Computed electron affinity, ionisation energy and minimum direct gap of films that contain sulfur

VASP was used to compute the electron affinity, ionisation energy and minimum direct gap of 6 films that contain sulfur with PBEsol+D3(BJ). The table collects the results. These calculations start from structures that were already relaxed with PBE.

```
crystal,crystal structure,film,electron affinity (eV),ionisation energy (eV),minimum direct gap (eV)
K2Ge2CS(11-20),P3m1,7.0 Å,1.27,1.6,0.33
Al2CS(11-20),R3m,10.4 Å,3.92,4.8,0.90
Zn2SeS(10-10),P6_3mc,10.3 Å,4.09,5.6,1.52
ZnS(10-10),wurtzite,13.3 Å,3.93,6.0,2.10
CdZnS2(11-20),R3m,4.0 Å,3.77,6.1,2.36
Mg6Te2SeS3(10-10),P31m,6.4 Å,3.29,5.9,2.60
```

At the top for ionisation energy stands CdZnS2(11-20), with 6.1 eV. At the bottom stands K2Ge2CS(11-20), with 1.6 eV. The ionisation energy and the minimum direct gap tend to rise together. Where the ionisation energy is higher, the minimum direct gap is usually larger too. The tendency does not hold for ZnS(10-10) and Mg6Te2SeS3(10-10). With 6.0 eV against 5.9 eV, ZnS(10-10) has the higher ionisation energy, but with 2.10 eV against 2.60 eV, its minimum direct gap is smaller. The 3 crystals that contain zinc have a mean ionisation energy of 5.9 eV. The others average 4.1 eV.